# Densities of states near the Fermi level of crystals of two elements

With HSE06 in the unnamed code, the densities of states near the Fermi level were calculated for 7 crystals of two elements. The table collects the results. For the crystal structures, a prior relaxation with r2SCAN was used. Mean atomic masses are derived from the formulas and do not come from the calculations.

| crystal | structure | DOS within 0.2 eV of the Fermi level (states/eV per atom) | mean atomic mass (u) |
|---|---|---|---|
| TaIr3 | P6_3/mmc | 0.265 | 189.40 |
| Ta6Nb | C2/m | 1.096 | 168.37 |
| InBi | wurtzite | 0.029 | 161.90 |
| PtAs | NiAs type | 0.433 | 135.00 |
| Nb8Sn | I4/mmm | 0.874 | 95.77 |
| Ni3Sn4 | C2/m | 0.309 | 92.99 |
| Ni3Sn | P6_3/mmc | 0.339 | 73.70 |

In this table, mean atomic mass and density of states near the Fermi level show no clear relation. Of all entries, Ta6Nb has the highest density of states near the Fermi level (1.096 states/eV per atom) and InBi the lowest (0.029 states/eV per atom).